## Crystals of space group Pmm2 and their shear modulus, maximum zone-centre phonon frequency without LO shift, Debye temperature and bulk modulus

Below are 17 crystals of space group Pmm2. Their shear modulus, maximum zone-centre phonon frequency without LO shift, Debye temperature and bulk modulus were calculated with PET-OMat-S. The program was UPET 0.3.1.

\begin{tabular}{lrrrr}
\hline
crystal & shear modulus (GPa) & max. phonon at Γ, no LO shift (cm⁻¹) & elastic Debye temperature (K) & bulk modulus (GPa) \\
\hline
NiCu2Ag3Sn2 & 25 & 183.2 & 214.63 & 89.99 \\
Ga4BiSbAs2 & 29 & 224.0 & 246.78 & 46.17 \\
CoCu4Ag3 & 31 & 212.3 & 251.03 & 115.19 \\
In2Ni3Cu3Sb2 & 31 & 252.2 & 254.33 & 100.53 \\
Cu4AuPd3 & 46 & 226.1 & 279.81 & 150.85 \\
MnNiPd2 & 52 & 220.8 & 320.48 & 142.91 \\
Fe2PdPt & 68 & 239.5 & 323.07 & 127.26 \\
Zr2PdPtSiGe & 58 & 281.2 & 326.26 & 136.17 \\
NbPtIrMo5 & 75 & 300.5 & 326.28 & 243.74 \\
AlInAsP & 34 & 384.1 & 327.20 & 63.32 \\
Fe2CoPt & 69 & 256.4 & 341.46 & 137.58 \\
AlGaInP3 & 41 & 438.7 & 387.35 & 71.90 \\
Al4Ni2IrRu & 69 & 372.4 & 410.55 & 182.81 \\
MnFeNi5Ir & 95 & 267.0 & 437.84 & 172.93 \\
TiCo3Ni3W & 113 & 269.1 & 480.99 & 217.91 \\
Ti2NbMoSi8 & 67 & 445.2 & 506.86 & 143.93 \\
Hf3V5N8 & 140 & 687.3 & 594.21 & 271.51 \\
\hline
\end{tabular}

The highest maximum zone-centre phonon frequency without LO shift in the table belongs to Hf3V5N8, at 687.3 cm⁻¹. The lowest belongs to NiCu2Ag3Sn2, at 183.2 cm⁻¹. As a rule, a higher Debye temperature goes with a higher maximum zone-centre phonon frequency without LO shift in this table. Compare MnFeNi5Ir with AlInAsP. MnFeNi5Ir has a Debye temperature of 437.84 K, AlInAsP one of 327.20 K. Still, MnFeNi5Ir has a lower maximum zone-centre phonon frequency without LO shift, with 267.0 cm⁻¹ against 384.1 cm⁻¹. Split the table into two groups. The 4 crystals that contain copper have a mean maximum zone-centre phonon frequency without LO shift of 218.4 cm⁻¹. The rest have a mean of 337.4 cm⁻¹.

These calculations do not settle whether each crystal can be made. Several may exist only on paper.